# Crystals of space group I-4m2 that contain nitrogen: minimum direct gaps

The minimum direct gaps of 8 crystals of space group I-4m2 that contain nitrogen were calculated with VASP at the r2SCAN level and are collected in the table. The geometries used here come from an earlier relaxation with PBE. The mean atomic mass column is derived from the formula and is not a result of the runs.

| crystal | minimum direct gap (eV) | mean atomic mass (u) |
|---|---|---|
| AlB2N3 | 4.138 | 15 |
| AlIn2N3 | 0.769 | 50 |
| Al2InP2N | 0.652 | 41 |
| Al2GaP2N | 0.739 | 33 |
| Sc2AlN3 | 2.783 | 26 |
| AlGa2As2N | 0.215 | 55 |
| AlGa2N3 | 2.710 | 35 |
| Sc2GaInN4 | 2.041 | 41 |

Of these crystals, AlB2N3 has the largest minimum direct gap, at 4.138 eV, whilst AlGa2As2N has the smallest minimum direct gap, at 0.215 eV. The minimum direct gap generally runs against the mean atomic mass: where one is higher, the other is usually smaller. Compare Sc2GaInN4 and Al2GaP2N: 41 u against 33 u for the mean atomic mass, but 2.041 eV against 0.739 eV for the minimum direct gap, so the minimum direct gap of Sc2GaInN4 is larger despite its higher mean atomic mass.